**Computed electron affinity, band gap and ionisation energy of selected films with (110) faces**

The table lists the electron affinity, band gap and ionisation energy of 13 films with (110) faces, calculated with HSE06@PBE in GPAW 26.7.0. Before these calculations, each structure was relaxed with PBEsol.

\begin{tabular}{lrrrrr}
\hline
crystal & crystal structure & film & electron affinity (eV) & band gap (eV) & ionisation energy (eV) \\
\hline
AlAs(110) & zinc blende & 6.0 Å & 4.9 & 0.88 & 5.75 \\
AlP(110) & zinc blende & 15.5 Å & 4.3 & 1.93 & 6.20 \\
Cd2SeS(110) & – & 9 Å, S at the surface & 4.2 & 2.19 & 6.43 \\
Hg5Te2S3(110) & – & 10 Å, Te at the surface & 4.2 & 0.86 & 5.01 \\
PbTe(110) & rock salt & 13.7 Å & 3.8 & 1.15 & 4.92 \\
In5Sb2P3(110) & – & 10 Å, Sb at the surface & 3.7 & 0.81 & 4.55 \\
CdTe(110) & zinc blende & 13.8 Å & 3.7 & 1.96 & 5.63 \\
GaAs(110) & – & 8 Å, As at the surface & 3.7 & 1.67 & 5.34 \\
ZnS(110) & zinc blende & 13.3 Å & 3.3 & 3.56 & 6.86 \\
LiAlF4(110) & P-43m & 11.7 Å & 2.7 & 8.85 & 11.57 \\
K3Sb(110) & Fm-3m & 11.9 Å & 2.1 & 0.87 & 2.94 \\
TlBr(110) & rock salt & 4.6 Å & 2.1 & 4.21 & 6.28 \\
CsKS(110) & half-Heusler & 8.2 Å & 1.4 & 2.52 & 3.96 \\
\hline
\end{tabular}

For LiAlF4(110) the band gap is 8.85 eV, the largest band gap listed. For In5Sb2P3(110) it is 0.81 eV, the smallest band gap listed. In most cases, the ionisation energy is higher where the band gap is larger. Compare CsKS(110) and AlAs(110): band gap 2.52 eV against 0.88 eV, ionisation energy 3.96 eV against 5.75 eV. Despite the larger band gap, CsKS(110) has the lower ionisation energy.